# Results for sheets that contain oxygen: layer spacing and energy above the bulk

Below are layer spacing and energy above the bulk for 10 sheets that contain oxygen, as obtained from calculations with rVV10 in the unnamed code.

```
crystal,form,layer spacing (Å),energy above the bulk (J/m²)
Pt4SeS3O4,2 layers,4.529,1.073
CrH2O2,2 layers,5.658,0.873
V2MoO8,2 layers,4.394,0.512
PbO,3 layers,5.052,0.464
ZnWO4,3 layers,6.360,0.451
Tl2O,4 layers,6.367,0.441
MoO3,3 layers,7.082,0.439
BiBrO,3 layers,8.265,0.383
MgMn2O8,2 layers,5.763,0.345
FeClO,3 layers,7.799,0.320
```

The highest energy above the bulk in the table belongs to Pt4SeS3O4 (1.073 J/m²), the lowest to FeClO (0.320 J/m²). Layer spacing and energy above the bulk tend to move in opposite directions here. Crystals with a larger layer spacing mostly show a lower energy above the bulk. Compared with MgMn2O8, Tl2O has a larger layer spacing (6.367 Å against 5.763 Å) but a higher energy above the bulk (0.441 J/m² against 0.345 J/m²), contrary to the tendency.